The density of states near the Fermi level and work function in the following table are calculated values. They were obtained with rSCAN in GPAW for 11 films with (010) faces. Before these calculations, the structures had been relaxed with another method, PBE.

| crystal | crystal structure | film | DOS within 0.2 eV of the Fermi level (states/eV per atom) | work function (eV) |
|---|---|---|---|---|
| RuReW2(010) | – | 9 Å, Ru at the surface | 1.20 | 5.09 |
| ReW(010) | – | 9 Å, Re at the surface | 1.00 | 5.14 |
| TaW(010) | – | 9 Å, Ta at the surface | 0.77 | 4.95 |
| TaNbW2(010) | – | 9 Å, Nb at the surface | 0.75 | 4.82 |
| W5Mo(010) | Cmmm | 9.0 Å | 0.64 | 4.92 |
| PtGe2(010) | Pnnm | 9.4 Å | 0.54 | 4.76 |
| TiTaSi4(010) | P2_1/m | 3.6 Å | 0.49 | 4.53 |
| Pt2SiGe(010) | P2_1/m | 5.5 Å | 0.45 | 4.91 |
| ZrSi(010) | – | 8 Å, Si at the surface | 0.43 | 3.62 |
| CoCuSi2(010) | Pmn2_1 | 10.4 Å | 0.36 | 4.86 |
| WMo3Si8(010) | Immm | 11.8 Å | 0.27 | 4.63 |

The work function ranges from 3.62 eV for ZrSi(010) to 5.14 eV for ReW(010). As a tendency, a crystal with a larger work function also has a higher density of states near the Fermi level. One exception is CoCuSi2(010), whose work function of 4.86 eV is larger than the 4.53 eV of TiTaSi4(010), whilst its density of states near the Fermi level, 0.36 states/eV per atom, is lower than 0.49 states/eV per atom. A further exception appears when Pt2SiGe(010) is compared with TaNbW2(010). The work function of Pt2SiGe(010) is larger, at 4.91 eV versus 4.82 eV, while the density of states near the Fermi level of Pt2SiGe(010) is lower, at 0.45 states/eV per atom versus 0.75 states/eV per atom. On average, the work function is 4.51 eV for the 5 crystals that contain silicon. For the remaining crystals it is 4.95 eV.